**Mean nearest-neighbour distance and energy above the bulk of sheets that contain tellurium**

Using MACE-MPA-0+D3(BJ) in MACE 0.3.16, the mean nearest-neighbour distance and energy above the bulk were calculated for 13 sheets that contain tellurium, and the results are tabulated below.

```
crystal             form  mean nearest-neighbour distance (Å)  energy above the bulk (J/m²)
Bi4Sb2Te9   single layer                               3.0467                         0.489
WMoTe4          2 layers                               2.7115                         0.553
InTe            2 layers                               2.8196                         0.286
Cr2SiGeTe6      3 layers                               2.5560                         0.469
Al2TeSe         4 layers                               2.5369                         0.253
WMoTeS3     single layer                               2.4537                         0.512
WMoTeSe3        2 layers                               2.5640                         0.563
Sb2Te3          3 layers                               3.0315                         0.509
Bi2Te2S         2 layers                               3.0135                         0.419
CrGeTe3     single layer                               2.5974                         0.473
GaSbTeSe2       2 layers                               2.7410                         0.457
TeI         single layer                               2.9069                         0.300
W2TeSe3     single layer                               2.5639                         0.500
```

In this table the mean nearest-neighbour distance and the energy above the bulk show no clear relation.